The table below lists the net spin moments per atom of 15 crystals that contain copper, as calculated with PBE in VASP 6.6.1. The crystal structures had been relaxed with PBEsol before these calculations were made. The column of mean atomic masses was derived from the formulas, not from the calculations.

```
crystal       structure  net moment per atom (μB)  mean atomic mass (u)
Co5Ni2Cu           P3m1                       1.2                 59.45
La2VCuS6          Fm-3m                       0.1                 58.47
MnIn2FeCu4         R-3m                       0.8                 74.33
Co3CuAg2Ir6          Pm                       0.4                134.12
Co2NiCu          I4/mmm                       1.0                 60.03
FeCuBr4            Cmmm                       0.7                 73.17
TiTaCo8Cu2          R3m                       0.5                 68.95
CoCu               P2/m                       0.8                 61.24
Mn2Cu4PtSnS8       Amm2                       0.4                 58.40
TiCrCuSe4          Ima2                       0.4                 68.47
Cu2SiO4        I4_1/amd                       0.3                 31.31
FeCuF4             Cmmm                       0.8                 32.56
CdCu3SiSnO8         R3m                       0.2                 41.27
In2FeCu4Mo         R-3m                       0.6                 79.45
Co9CuAg2             Pm                       1.2                 67.47
```

If Co5Ni2Cu is compared with La2VCuS6, the values of mean atomic mass, 59.45 u and 58.47 u, are seen to be close, while those of net spin moment per atom, 1.2 μB and 0.1 μB, are not. No clear relation between the mean atomic mass and the net spin moment per atom can be seen in this table. Averaged over the 6 crystals that contain cobalt, the net spin moment per atom comes to 0.8 μB, against 0.5 μB for the crystals that do not.